The following table reports calculated values of the mean nearest-neighbour distance and surface energy for 9 films with (110) faces that contain carbon, obtained at the SevenNet-l3i5 level in SevenNet.

| crystal | crystal structure | film | mean nearest-neighbour distance (Å) | surface energy (J/m²) |
|---|---|---|---|---|
| Zr5CN4(110) | I4/mmm | 9.2 Å | 2.220 | 1.255 |
| Zr4TaC5(110) | I4/mmm | 4.6 Å | 2.219 | 1.593 |
| Zr2HfCN2(110) | I4mm | 9.2 Å | 2.214 | 1.341 |
| NbC(110) | rock salt | 6.3 Å | 2.155 | 2.532 |
| TaVC2(110) | P4/mmm | 8.6 Å | 2.088 | 1.670 |
| Mo6C5(110) | C2/m | 4.4 Å | 2.041 | 1.763 |
| TaC(110) | zinc blende | 6.8 Å | 2.037 | 1.822 |
| CaC2(110) | I4/mmm | 8.1 Å | 1.698 | 0.340 |
| SrCO3(110) | Pnma | 11.2 Å | 1.532 | 0.541 |

Of the crystals in the table, Zr5CN4(110) has the largest mean nearest-neighbour distance, at 2.220 Å, while SrCO3(110) has the smallest, at 1.532 Å. Across the table, the mean nearest-neighbour distance and the surface energy appear largely unrelated.